This table holds formation energy, maximum atomic spin moment, density of states near the Fermi level and degree of spin polarisation near the Fermi level of 10 crystals of space group I-42m, all worked out by calculation in GPAW with PBEsol. A calculated crystal is not necessarily one that can be made, and some of those here exist only on paper.

| crystal | formation energy (eV/atom) | max. spin moment of an atom (μB) | DOS within 0.2 eV of the Fermi level (states/eV per atom) | degree of spin polarisation (%) |
|---|---|---|---|---|
| ZrTl2NiTe4 | -0.27 | 0.56 | 0.9 | 17 |
| MnAu2SnS4 | -0.18 | 3.81 | 0.2 | 21 |
| SrRu2PbO6 | -1.44 | 1.03 | 0.6 | 23 |
| Tl2NiSnTe4 | -0.08 | 0.29 | 0.8 | 15 |
| FeCu2SnS4 | -0.36 | 2.88 | 0.4 | 51 |
| MnCu2PbS4 | -0.36 | 3.06 | 0.3 | 74 |
| MnAg2GeTe4 | 0.18 | 3.85 | 0.4 | 26 |
| BaRu2PbO6 | -1.41 | 1.09 | 0.5 | 6 |
| FeAg2GeTe4 | 0.22 | 2.65 | 0.8 | 32 |
| BaCaRu2O6 | -1.82 | 1.10 | 0.6 | 13 |

MnAg2GeTe4 has the largest maximum atomic spin moment in the table, at 3.85 μB, and Tl2NiSnTe4 the smallest, at 0.29 μB. Broadly, as the maximum atomic spin moment rises here, the density of states near the Fermi level falls. FeAg2GeTe4 goes against this. Its maximum atomic spin moment is larger than that of SrRu2PbO6 (2.65 μB against 1.03 μB), yet its density of states near the Fermi level is higher (0.8 states/eV per atom against 0.6 states/eV per atom). Mean maximum atomic spin moment: 3.57 μB for the 3 crystals that contain manganese, 1.37 μB for the rest.